Using GPAW at the PBEsol level, we have calculated the change in volume per atom and distance to the site's neighbours of 10 point defects in crystals that contain molybdenum. The results are collected in the table below.

```
crystal  crystal structure                      defect  change in volume (%)  mean distance to neighbours (Å)
W7Mo                 P-4m2                    14.3% Zr                 3.130                             2.96
Al5Mo3                Pmmm                    16.7% Nb                 1.244                             2.81
Ta3W4Mo               Pmm2                    16.7% Nb                -0.073                             2.86
KMo3Te3             P6_3/m                     8.33% W                 0.217                             2.76
Mo6SnS8                R-3                    6.25% Se                 0.653                             2.49
MoB2                P6/mmm  Ta-doped, cell of 24 atoms                 0.693                             2.40
W3MoB8                P3m1                    8.33% Zr                 0.965                             2.39
TiMo7                 Cmmm                    7.14% Nb                 0.879                             2.73
MoN2              P6_3/mmc  Ta-doped, cell of 24 atoms                 1.122                             2.10
Mo3Si                Pm-3n  As-doped, cell of 32 atoms                 0.332                             2.74
```

W7Mo with 14.3% Zr shows the largest change in volume per atom of the set (3.130 %). At the other end lies Ta3W4Mo with 16.7% Nb, with -0.073 %. No clear relationship between the change in volume per atom and the distance to the site's neighbours emerges from this table.